Calculated volume per atom and band gap of crystals of space group P2_1/c

Using PBEsol as implemented in the unnamed plane-wave code, the volume per atom and band gap were computed for 9 crystals of space group P2_1/c. The table summarizes these values.

\begin{tabular}{lrr}
\hline
crystal & volume per atom (Å³) & band gap (eV) \\
\hline
H3CF & 10.08 & 6.9 \\
ScOF & 11.30 & 4.6 \\
MgH8C2S2N2O4 & 12.38 & 4.4 \\
HfO2 & 11.43 & 4.0 \\
ZrO2 & 11.63 & 3.6 \\
TiO2 & 9.54 & 2.2 \\
CoP2 & 12.64 & 0.5 \\
FeRuS4 & 13.56 & 0.3 \\
GeSe2 & 22.85 & 0.0 \\
\hline
\end{tabular}

Crystals with a larger band gap tend to have a smaller volume per atom, although the relation is not strict. The comparison of MgH8C2S2N2O4 with TiO2 runs against this pattern. Although MgH8C2S2N2O4 has a larger band gap (4.4 eV versus 2.2 eV), its volume per atom of 12.38 Å³ is larger than that of TiO2 (9.54 Å³). A clear trend appears in the series TiO2 2.2 eV, ZrO2 3.6 eV, HfO2 4.0 eV. Here a single element moves down its group, and the band gap becomes larger each time.

Band gaps from PBEsol tend to be smaller than measured band gaps.